Calculations with PBEsol in SIESTA 5.4.2 gave the change in volume per atom and distance to the site's neighbours of the 7 zinc-doped crystals in this table.

```
crystal     crystal structure                      defect  change in volume (%)  mean distance to neighbours (Å)
NaNO3                    R-3c  Zn-doped, cell of 40 atoms                 −3.54                             2.14
Li4HgP2                  R-3m  Zn-doped, cell of 28 atoms                 −2.50                             2.55
LiHS                     Ama2  Zn-doped, cell of 48 atoms                 −2.29                             2.35
Cs2CdSe2O6               R-3m  Zn-doped, cell of 44 atoms                 −1.75                             2.17
Li4La2InTl               R-3m  Zn-doped, cell of 32 atoms                 −0.73                             3.01
Cs2YAgCl6               Fm-3m  Zn-doped, cell of 40 atoms                  0.24                             2.70
AlGaAg2O4               P-3m1  Zn-doped, cell of 32 atoms                  1.16                             2.05
```

Across this table, change in volume per atom and distance to the site's neighbours vary without a clear connection.